Films that contain oxygen and their calculated electron affinity, ionisation energy and minimum direct gap

The following values are calculated, not measured: electron affinity, ionisation energy and minimum direct gap for 12 films that contain oxygen, obtained with r2SCAN in VASP. The geometries used here come from an earlier relaxation with PBE.

```
crystal       crystal structure                   film  electron affinity (eV)  ionisation energy (eV)  minimum direct gap (eV)
ZrO2(100)                Pca2_1                 13.3 Å                     3.5                   7.535                    4.051
MgO(0001)              P6_3/mmc                  8.5 Å                     1.9                   5.825                    4.068
Al2O3(010)                 Pnnm                 19.4 Å                     4.1                   7.832                    3.784
LaVO4(100)             I4_1/amd                 11.3 Å                     4.1                   7.306                    3.438
Al2CO(11-20)              P-6m2                  8.7 Å                     2.6                   5.266                    2.834
NaNO2(010)                 Imm2                  8.2 Å                     4.4                   6.521                    2.175
HfSiO4(110)            I4_1/amd                  4.7 Å                     3.8                   8.224                    4.444
CaO(110)              rock salt                 13.7 Å                     1.1                   3.790                    2.694
TaNbO5(010)                  Cm                  3.9 Å                     3.9                   7.056                    3.201
ZrTiO4(010)            P2_12_12                  5.1 Å                     3.7                   7.031                    3.321
SiO2(0001)                    –  7 Å, O at the surface                     4.7                   8.794                    4.141
SiCO4(110)               C222_1                 13.5 Å                     5.4                   9.085                    3.656
```

Of the crystals listed, HfSiO4(110) has the largest minimum direct gap, at 4.444 eV, while NaNO2(010) has the smallest, at 2.175 eV. As a rule, though not without exceptions, a higher ionisation energy goes together with a larger minimum direct gap in this table. Compare LaVO4(100) with MgO(0001). The ionisation energy is 7.306 eV for LaVO4(100) and 5.825 eV for MgO(0001), so it is higher for LaVO4(100), yet the minimum direct gap of LaVO4(100), 3.438 eV, is smaller than the 4.068 eV of MgO(0001). Of the crystals listed, 3 contain silicon. Their mean minimum direct gap is 4.080 eV, while the others have a mean of 3.285 eV.